Using CP2K with PBE, we computed the change in volume per atom, density of states near the Fermi level and distance to the site's neighbours of 12 point defects in crystals that contain platinum. The results are listed in the table.

```
crystal   crystal structure                                              defect  change in volume (%)  DOS within 0.4 eV of the Fermi level (states/eV per atom)  mean distance to neighbours (Å)
NaLiPt4               F-43m                          Mg-doped, cell of 24 atoms                 −0.46                                                      0.392                             3.15
Al4CuPt                I422                                              25% In                  8.01                                                      0.375                             3.09
PtTeSe                 P3m1                          In-doped, cell of 27 atoms                  3.20                                                      0.267                             2.86
PtBi2                  P31m                                            5.56% Pb                 −0.19                                                      0.436                             2.83
PtSb2                  Pa-3                                            6.25% Bi                  0.82                                                      0.209                             2.83
Pt2Rh             CdI2 type  11.1% Pd, +1.5% biaxial strain in the (0001) plane                  0.13                                                      1.662                             2.80
PdPtSi2              Pmc2_1   6.25% Sn, +2.4% biaxial strain in the (010) plane                  1.35                                                      0.273                             2.79
Al2CoPt              P4/mmm                                              25% Pd                 −0.14                                                      0.369                             2.79
CoPtSi2              Pmc2_1                                              25% In                  9.09                                                      0.501                             2.69
LaPt2Si2             P4/nmm                                              25% Ge                  1.90                                                      0.499                             2.52
Ni3PtSi4               P4mm                                            8.33% Co                 −0.42                                                      0.252                             2.52
Al6Cu2Pt              P-3m1                                            4.17% Si                 −0.53                                                      0.308                             2.48
```

Within this set of crystals, distance to the site's neighbours and change in volume per atom showed no clear connection. The mean distance to the site's neighbours was 2.63 Å for the 4 crystals that contain silicon and 2.85 Å for the remaining ones. At the top end, the distance to the site's neighbours of Mg-doped NaLiPt4 was 3.15 Å. At the bottom end was Al6Cu2Pt with 4.17% Si, with a distance to the site's neighbours of 2.48 Å.